Table below has 8 films that contain carbon. Columns: surface energy, density of states near the Fermi level and mean nearest-neighbour distance. All values calculated with r2SCAN in VASP.

| crystal | crystal structure | film | surface energy (J/m²) | DOS within 0.2 eV of the Fermi level (states/eV per atom) | mean nearest-neighbour distance (Å) |
|---|---|---|---|---|---|
| TaC(001) | rock salt | 6.7 Å | 1.65 | 0.31 | 2.161 |
| Zr2TaC2N(001) | I4/mmm | 13.7 Å | 1.78 | 0.33 | 2.195 |
| SiC(100) | Pmma | 7.5 Å | 1.84 | 0.25 | 1.761 |
| WSiC2(11-20) | R3m | 9.3 Å | 2.06 | 0.36 | 1.896 |
| ScBC(11-20) | P6_3/mmc | 7.3 Å | 2.21 | 0.37 | 1.903 |
| LuNi2B2C(100) | I4/mmm | 3.4 Å | 2.39 | 0.56 | 1.797 |
| Nb3CN2(010) | Amm2 | 9.1 Å | 3.25 | 0.54 | 2.049 |
| Ta2MoCN2(010) | Amm2 | 13.6 Å | 3.54 | 0.39 | 2.042 |

Most crystals here follow one pattern. The higher the surface energy, the higher the density of states near the Fermi level. A few break it. One case that does not fit: Ta2MoCN2(010) against LuNi2B2C(100). The surface energy of Ta2MoCN2(010) is higher (3.54 J/m² against 2.39 J/m²). Its density of states near the Fermi level is lower (0.39 states/eV per atom against 0.56 states/eV per atom). For density of states near the Fermi level, LuNi2B2C(100) is at the top with 0.56 states/eV per atom and SiC(100) at the bottom with 0.25 states/eV per atom.